Crystals of two elements and their calculated formation energy and density of states near the Fermi level

This table covers 10 crystals of two elements. For each crystal it gives the formation energy and density of states near the Fermi level. The values come from calculations with r2SCAN, run in VASP.

```json
[
  {"crystal": "BAs", "structure": "NiAs type", "formation energy (eV/atom)": 1.0430, "DOS within 0.2 eV of the Fermi level (states/eV per atom)": 0.301},
  {"crystal": "SiSn", "structure": "R-3m", "formation energy (eV/atom)": 0.2551, "DOS within 0.2 eV of the Fermi level (states/eV per atom)": 0.168},
  {"crystal": "Ge3Sn", "structure": "P2_1/m", "formation energy (eV/atom)": 0.0999, "DOS within 0.2 eV of the Fermi level (states/eV per atom)": 0.086},
  {"crystal": "MgAl", "structure": "Fd-3m", "formation energy (eV/atom)": 0.0983, "DOS within 0.2 eV of the Fermi level (states/eV per atom)": 0.410},
  {"crystal": "Ag2Pd7", "structure": "P-31m", "formation energy (eV/atom)": -0.0223, "DOS within 0.2 eV of the Fermi level (states/eV per atom)": 1.278},
  {"crystal": "Ta8Au", "structure": "I4/mmm", "formation energy (eV/atom)": -0.0575, "DOS within 0.2 eV of the Fermi level (states/eV per atom)": 0.707},
  {"crystal": "Nb8Ru", "structure": "I4/mmm", "formation energy (eV/atom)": -0.1357, "DOS within 0.2 eV of the Fermi level (states/eV per atom)": 0.913},
  {"crystal": "CrTe", "structure": "NiAs type", "formation energy (eV/atom)": -0.3893, "DOS within 0.2 eV of the Fermi level (states/eV per atom)": 0.379},
  {"crystal": "Ga2Pt", "structure": "antifluorite", "formation energy (eV/atom)": -0.6364, "DOS within 0.2 eV of the Fermi level (states/eV per atom)": 0.356},
  {"crystal": "TaB2", "structure": "R-3m", "formation energy (eV/atom)": -0.6884, "DOS within 0.2 eV of the Fermi level (states/eV per atom)": 0.102}
]
```

Knowing the density of states near the Fermi level of a crystal here says little about its formation energy. No crystal in the table has a density of states near the Fermi level above that of Ag2Pd7, which is 1.278 states/eV per atom. None has a density of states near the Fermi level below that of Ge3Sn, which is 0.086 states/eV per atom.